# Calculated band gaps for crystals that contain silicon

For 10 crystals that contain silicon we calculated the band gaps with PBEsol in Quantum ESPRESSO 7.5, and the results are gathered in the table below. Structure relaxation was done separately with LDA before the calculations shown here. Note on the columns: the mean atomic mass follows from the formula alone and does not depend on the calculations.

| crystal | structure | mean atomic mass (u) | band gap (eV) |
|---|---|---|---|
| SiO2 | P6_222 | 20.03 | 5.641 |
| Mo6SiGe | Pm-3 | 84.55 | 0.000 |
| Si2GeO6 | C222 | 24.98 | 4.762 |
| Si4PbC5 | R3m | 37.96 | 0.000 |
| Zr3SiO8 | Pmm2 | 35.81 | 2.951 |
| MnSi | P2_13 | 41.51 | 0.000 |
| LaAlSi | I4_1md | 64.66 | 0.000 |
| SiC | wurtzite | 20.05 | 2.100 |
| Si9Ge | R3m | 32.54 | 0.408 |
| HfSi | Pnma | 103.29 | 0.000 |

- Crystals with a higher mean atomic mass mostly have a smaller band gap, although the trend is not strict.
- Si2GeO6 and SiC break the pattern: Si2GeO6 has the higher mean atomic mass of the two (24.98 u versus 20.05 u), and still its band gap (4.762 eV) is larger than that of SiC (2.100 eV).
- Although the mean atomic mass of SiO2 (20.03 u) is almost equal to that of SiC (20.05 u), the two crystals differ markedly in band gap: 5.641 eV against 2.100 eV.